Calculations with PBE in the unnamed plane-wave code have now been completed for 6 films that contain oxygen, and the table presents the resulting mean nearest-neighbour distance, band gap and net spin moment per atom.

```
crystal,crystal structure,film,mean nearest-neighbour distance (Å),band gap (eV),net moment per atom (μB)
NaFeO2(11-20),R-3m,6.1 Å,1.916,0.0,0.750
VO2(001),C2/m,6.2 Å,1.822,0.0,0.333
TiVO4(100),I-4m2,5.7 Å,1.846,0.0,0.130
CoCu2O3(100),Pmmn,7.6 Å,1.861,0.0,0.440
Ba2MnO3(001),C2/c,6.3 Å,2.157,0.3,0.833
LaErO3(11-20),P3m1,3.8 Å,2.171,0.9,0.600
```

A larger band gap is, for the most part, accompanied by a larger mean nearest-neighbour distance. Among all entries, the mean nearest-neighbour distance is largest for LaErO3(11-20), with 2.171 Å, and smallest for VO2(001), with 1.822 Å.